Table of electron affinity and mean nearest-neighbour distance for films that contain cadmium

Listed here are 7 films that contain cadmium together with their electron affinity and mean nearest-neighbour distance, each obtained from an optB88-vdW calculation in SIESTA 5.4.2.

```
crystal         crystal structure                     film  electron affinity (eV)  mean nearest-neighbour distance (Å)
Zn3CdO4(10-10)                  –  11 Å, Cd at the surface                    4.79                                2.003
CdSnO3(100)                  C2/m                    5.8 Å                    6.09                                2.128
Cd2SnO4(010)                 Pbam                   10.1 Å                    5.54                                2.151
CdSnP2(110)                 I-42d                    6.3 Å                    4.77                                2.553
Cd3Te2S(110)                    –   14 Å, S at the surface                    4.49                                2.689
Cd3Te2Se(110)                   –  14 Å, Se at the surface                    4.42                                2.740
CdTe(110)                       –  14 Å, Te at the surface                    4.08                                2.815
```

In general, the electron affinity tends to be smaller where the mean nearest-neighbour distance is larger, though not in every case. For CdSnO3(100) (mean nearest-neighbour distance 2.128 Å, electron affinity 6.09 eV) and Zn3CdO4(10-10) (mean nearest-neighbour distance 2.003 Å, electron affinity 4.79 eV), the tendency fails: the larger mean nearest-neighbour distance belongs to CdSnO3(100), yet its electron affinity is larger. CdSnO3(100) shows the largest electron affinity in the table (6.09 eV), while the smallest belongs to CdTe(110) (4.08 eV). Among the 3 crystals that contain oxygen, the electron affinity averages 5.47 eV, while the others average 4.44 eV.